Using Quantum ESPRESSO with rSCAN, I calculated the effective hole mass and effective electron mass of 6 crystals that contain oxygen, and these are the values. The crystal structures had been relaxed with PBE before these calculations.

| crystal | hole mass (mₑ) | electron mass (mₑ) |
|---|---|---|
| NbAlO4 (Cmmm) | 1.679 | 0.9 |
| YAlO3 (cubic perovskite) | 0.761 | 0.5 |
| TaNbO5 (Cm) | 2.151 | 0.6 |
| K3SO2 (P3) | 3.174 | 0.7 |
| Li2TaPO6 (R-3) | 2.613 | 1.2 |
| MgO (rock salt) | 0.879 | 0.3 |

The effective hole mass ranges from 0.761 mₑ for YAlO3 to 3.174 mₑ for K3SO2. The effective hole mass and the effective electron mass tend to go together: a larger effective hole mass mostly comes with a larger effective electron mass. One exception is TaNbO5: its effective hole mass is larger than that of NbAlO4 (2.151 mₑ against 1.679 mₑ), yet its effective electron mass is smaller (0.6 mₑ against 0.9 mₑ).